### Calculated minimum direct gap and surface energy of films with (010) faces

The following table gives the calculated minimum direct gap and surface energy for each of 12 films with (010) faces. All values were obtained with PBEsol in Quantum ESPRESSO.

```
crystal          crystal structure    film  minimum direct gap (eV)  surface energy (J/m²)
PbCl2(010)                    Pnma   4.5 Å                     3.16                    0.1
CsInSe3(010)                P2_1/c  11.8 Å                     1.63                    0.1
CdHg2Te3(010)                 Imm2  20.7 Å                     0.31                    0.2
Sb2Te2Se(010)                 C2/m   4.2 Å                     1.21                    0.2
Pb2TeSe(010)                Pmc2_1   7.5 Å                     1.28                    0.3
MgZn2CdTe4(010)                 Cm   6.6 Å                     1.83                    0.3
MgCd3Se2S2(010)                 Cm   6.3 Å                     1.88                    0.4
Li4SiGeO6(010)                  Cm   4.7 Å                     4.09                    0.6
Ga3InP4(010)                    Cm   7.8 Å                     1.62                    0.8
TiGeO4(010)                   Cmmm  12.9 Å                     1.37                    0.9
TiO2(010)                     Pbcn   5.5 Å                     2.84                    1.0
ScIn2Cu3O6(010)               C2/m   4.9 Å                     0.81                    1.0
```

No consistent connection between the minimum direct gap and the surface energy can be discerned in these data. The 4 crystals that contain oxygen have a mean surface energy of 0.9 J/m², the others one of 0.3 J/m². Although the minimum direct gap of CsInSe3(010), 1.63 eV, is close to that of Ga3InP4(010), 1.62 eV, their surface energies differ clearly: 0.1 J/m² against 0.8 J/m².